# Calculated density of states near the Fermi level and work function for sheets that contain sulfur

For 16 sheets that contain sulfur, density of states near the Fermi level and work function were calculated with LDA using SIESTA. The results are given below. The crystal structures were relaxed beforehand with PBE+D3(BJ).

| crystal | form | DOS within 0.2 eV of the Fermi level (states/eV per atom) | work function (eV) |
|---|---|---|---|
| NbW2S6 | 2 layers | 0.39 | 6.1 |
| ZrTaSnS6 | single layer | 0.25 | 5.9 |
| ZrTaS4 | single layer | 0.37 | 5.4 |
| NbW3S8 | single layer | 0.30 | 6.0 |
| TiS2 | 4 layers | 0.19 | 6.1 |
| ReMoS4 | 5 layers | 0.45 | 4.7 |
| Zr2Sn2Se7S | single layer | 0.21 | 6.1 |
| TaS2 | turned 180°, S over Ta | 0.76 | 6.3 |
| TaWSe2S2 | single layer | 0.58 | 6.0 |
| NbW2Se3S3 | single layer | 0.40 | 5.7 |
| ZrSnSe2S2 | 3 layers | 0.21 | 6.2 |
| ZrMoS4 | single layer | 0.60 | 6.3 |
| Ta2Se3S | single layer | 0.77 | 5.9 |
| Ta2PdS6 | single layer | 0.16 | 5.7 |
| NbSeS | parallel, Se over a hollow | 0.91 | 6.1 |
| HfTaSe2S2 | single layer | 0.37 | 5.2 |

In this set of crystals, work function shows no clear dependence on density of states near the Fermi level.